**Density, lattice parameter a and band gap for a set of crystals of space group Pa-3 that contain sulfur**

Below are 9 crystals of space group Pa-3 that contain sulfur. Their density, lattice parameter a and band gap were calculated using PBE as implemented in VASP.

| crystal | density (g/cm³) | a (Å) | band gap (eV) |
|---|---|---|---|
| ZrS2O6 | 2.748 | 8.469 | 3.5 |
| HfS2O6 | 3.796 | 8.399 | 4.1 |
| FeS2 | 5.048 | 5.404 | 0.5 |
| HgS2 | 6.276 | 6.543 | 0.0 |
| CuS2 | 4.298 | 5.821 | 0.0 |
| SnS2O6 | 3.470 | 8.111 | 1.9 |
| ZnS2 | 3.988 | 5.997 | 1.4 |
| PdS2 | 5.369 | 5.953 | 0.0 |
| CdS2 | 4.464 | 6.404 | 1.1 |

On the whole, the lattice parameter a is larger where the band gap is larger. Not every pair fits. FeS2 has a band gap of 0.5 eV and HgS2 one of 0.0 eV, yet the lattice parameter a of FeS2 (5.404 Å) is smaller than that of HgS2 (6.543 Å). The lattice parameter a ranges from 5.404 Å for FeS2 to 8.469 Å for ZrS2O6.